We calculated the density and volume per atom of 9 crystals that contain aluminium with SCAN, running the calculations in GPAW 26.7.0. The table gathers the results. One column needs no calculation at all: the mean atomic mass comes straight from the formula.

```
crystal      structure  density (g/cm³)  mean atomic mass (u)  volume per atom (Å³)
LiAl3       Cu3Au type             2.28                    22                  16.0
GaAlP2           P-4m2             3.21                    40                  20.5
ScAlN2           P-4m2             3.37                    25                  12.3
Al3Ni             Pmmm             4.22                    35                  13.7
GaAlAs2          P-4m2             4.48                    62                  22.8
GaAlN2           P-4m2             4.69                    31                  11.0
GaAlSb2          P-4m2             4.91                    85                  28.8
AlGa2InAs4       P-4m2             5.01                    73                  24.1
AlNi         CsCl type             6.14                    43                  11.6
```

Start by finding the ends of the range. AlNi has the highest density in the table, 6.14 g/cm³, and LiAl3 has the lowest density, 2.28 g/cm³. A crystal with a higher density will, more often than not, also have a higher mean atomic mass. Not every pair follows this rule. GaAlN2 has a higher density than GaAlP2 (4.69 g/cm³ against 3.21 g/cm³), yet its mean atomic mass is lower: 31 u against 40 u. The atoms of GaAlP2 take up more room than those of GaAlN2, at 20.5 Å³ against 11.0 Å³. That is why GaAlP2 is less dense, even though its atoms are heavier. AlNi and GaAlSb2 break the trend as well: AlNi has the higher density (6.14 g/cm³ against 4.91 g/cm³), yet its mean atomic mass of 43 u is lower than the 85 u of GaAlSb2. Why is GaAlSb2 less dense than AlNi when its atoms are heavier? The answer is space: each atom in GaAlSb2 occupies 28.8 Å³, while in AlNi it occupies 11.6 Å³.